### Defect formation energy and density of states near the Fermi level for a set of point defects in crystals that contain niobium

We calculated the defect formation energy and density of states near the Fermi level of 17 point defects in crystals that contain niobium with PBEsol, using VASP. The results are collected in the table.

| crystal | crystal structure | defect | defect formation energy (eV) | DOS within 0.4 eV of the Fermi level (states/eV per atom) |
|---|---|---|---|---|
| TaNbN | P31m | N interstitial, cell of 28 atoms | -1.6 | 0.43 |
| NbSiC2 | R3m | O interstitial, cell of 29 atoms | -1.3 | 0.39 |
| Nb5Se4 | I4/m | Nb vacancy (7-fold site), cell of 26 atoms | -1.0 | 0.46 |
| TaNbC2 | P-6m2 | Ta-on-Nb antisite, cell of 36 atoms | -0.1 | 0.74 |
| TaNb2N3 | P-6m2 | Ta-on-Nb antisite, cell of 24 atoms | 0.0 | 0.10 |
| Nb2CO | R-3m | Nb vacancy, cell of 27 atoms | 0.7 | 0.32 |
| TaNbAsP | Cm | As-on-P antisite (site 1 of 2), cell of 24 atoms | 0.8 | 0.21 |
| TiNbAl6 | C2/m | Ti-on-Al antisite (next to 8 Al, 3 Nb and 1 Ti), cell of 24 atoms | 0.9 | 0.37 |
| TaNbS2F4 | P4/mmm | Ta interstitial, cell of 33 atoms | 1.5 | 0.48 |
| NbW2CN2 | C2 | W-on-Nb antisite, cell of 24 atoms | 1.9 | 0.32 |
| NbNi3 | Pmmn | Ni vacancy (site 2 of 2), cell of 31 atoms | 2.0 | 0.69 |
| NbPS | Immm | Nb vacancy, cell of 29 atoms | 2.6 | 0.30 |
| NbWS4 | – | S vacancy (next to 2 Nb and 1 W), sheet, cell of 35 atoms | 2.9 | 0.46 |
| TiNbAlC | P-3m1 | Ti interstitial, cell of 33 atoms | 3.1 | 0.45 |
| Ta2NbSi6 | C222 | Si-on-Ta antisite, cell of 36 atoms | 4.2 | 0.32 |
| NbW3 | P4/mmm | W vacancy (next to 8 W), cell of 31 atoms | 4.8 | 0.57 |
| Sr3TiNb2O9 | P-3m1 | Nb-on-Sr antisite (site 1 of 2), cell of 30 atoms | 6.4 | 0.31 |

The density of states near the Fermi level does not follow the defect formation energy in any clear way here. The mean density of states near the Fermi level is 0.28 states/eV per atom for the 3 crystals that contain nitrogen and 0.43 states/eV per atom for all others. Of the crystals in the table, the Ta-on-Nb antisite in TaNbC2 has the highest density of states near the Fermi level (0.74 states/eV per atom) and the Ta-on-Nb antisite in TaNb2N3 the lowest (0.10 states/eV per atom). Defect energies are given for neutral defects, where atoms are taken from or given to the pure elements.